**Crystals that contain strontium compared by density and volume per atom**

The following table gives calculated density and volume per atom for 12 crystals that contain strontium. The calculations used PBE and were carried out in the unnamed plane-wave code. Unlike the other columns, the mean atomic mass needs no calculation, since the formula alone determines it.

| crystal | density (g/cm³) | mean atomic mass (u) | volume per atom (Å³) |
|---|---|---|---|
| RbSr (rock salt) | 1.796 | 86.5 | 80.0 |
| Sr2Br (Pmmn) | 3.331 | 85.0 | 42.4 |
| Sr3Ga (I4/mmm) | 3.588 | 83.1 | 38.5 |
| Sr3Cl2 (R-3c) | 3.121 | 66.8 | 35.5 |
| Sr3BBi (Pm-3m) | 4.766 | 96.5 | 33.6 |
| Sr3N (I4/mmm) | 3.791 | 69.2 | 30.3 |
| SrTi (CsCl type) | 3.733 | 67.7 | 30.1 |
| SrAl2Te3 (P6_3/mmc) | 4.975 | 87.4 | 29.2 |
| SrTa (CsCl type) | 8.062 | 134.3 | 27.7 |
| SrLi6 (P-3m1) | 1.135 | 18.5 | 27.0 |
| SrMo (P4/mmm) | 6.621 | 91.8 | 23.0 |
| SrAlO4 (P4/mmm) | 3.787 | 29.8 | 13.1 |

The table shows a positive tendency between density and mean atomic mass. A higher density mostly comes with a higher mean atomic mass. SrAlO4 and RbSr go against this tendency. The density of SrAlO4 (3.787 g/cm³) is higher than that of RbSr (1.796 g/cm³), yet its mean atomic mass (29.8 u) is lower than the mean atomic mass of RbSr (86.5 u). The heavier atoms of RbSr would by themselves raise its density relative to SrAlO4. This is outweighed by the room they take up: 80.0 Å³ per atom for RbSr, 13.1 Å³ for SrAlO4. That is why RbSr ends up less dense. The density spans a range from 1.135 g/cm³ for SrLi6 up to 8.062 g/cm³ for SrTa.